For 11 crystals that contain antimony, the density, formation energy and mean nearest-neighbour distance were determined by calculation. The method was MACE-MPA-0 and the code was MACE 0.3.16.

<table>
<tr><th>crystal</th><th>density (g/cm³)</th><th>formation energy (eV/atom)</th><th>mean nearest-neighbour distance (Å)</th></tr>
<tr><td>MnCoSb (I-4m2)</td><td>7.8</td><td>−0.14</td><td>2.5397</td></tr>
<tr><td>AgSbO3 (P4/mbm)</td><td>7.3</td><td>−1.03</td><td>2.1244</td></tr>
<tr><td>NiSn8Sb (C222)</td><td>7.2</td><td>−0.01</td><td>2.7738</td></tr>
<tr><td>PbSbPO6 (P312)</td><td>6.3</td><td>−1.73</td><td>1.8717</td></tr>
<tr><td>HgSbTe2 (P-6m2)</td><td>6.3</td><td>0.01</td><td>3.0614</td></tr>
<tr><td>BaCd2Sb2 (P-3m1)</td><td>6.1</td><td>−0.55</td><td>3.0498</td></tr>
<tr><td>YCd4SbS3O (Pmmm)</td><td>5.4</td><td>−0.77</td><td>2.5349</td></tr>
<tr><td>AlGa3Sb4 (Amm2)</td><td>5.0</td><td>−0.17</td><td>2.6843</td></tr>
<tr><td>K2NbSbO6 (Pmm2)</td><td>4.9</td><td>−2.13</td><td>2.1538</td></tr>
<tr><td>AlIn4SbP4 (Cm)</td><td>4.5</td><td>−0.25</td><td>2.5340</td></tr>
<tr><td>Ca4Sb2O (I4/mmm)</td><td>3.8</td><td>−1.67</td><td>2.7106</td></tr>
</table>

A larger mean nearest-neighbour distance is, for the most part, accompanied by a higher formation energy. Ca4Sb2O and AlIn4SbP4 run counter to this tendency. The mean nearest-neighbour distance of Ca4Sb2O (2.7106 Å) exceeds that of AlIn4SbP4 (2.5340 Å), whereas the formation energy of Ca4Sb2O (−1.67 eV/atom) is lower than that of AlIn4SbP4 (−0.25 eV/atom). Values of the mean nearest-neighbour distance range from 1.8717 Å for PbSbPO6 to 3.0614 Å for HgSbTe2.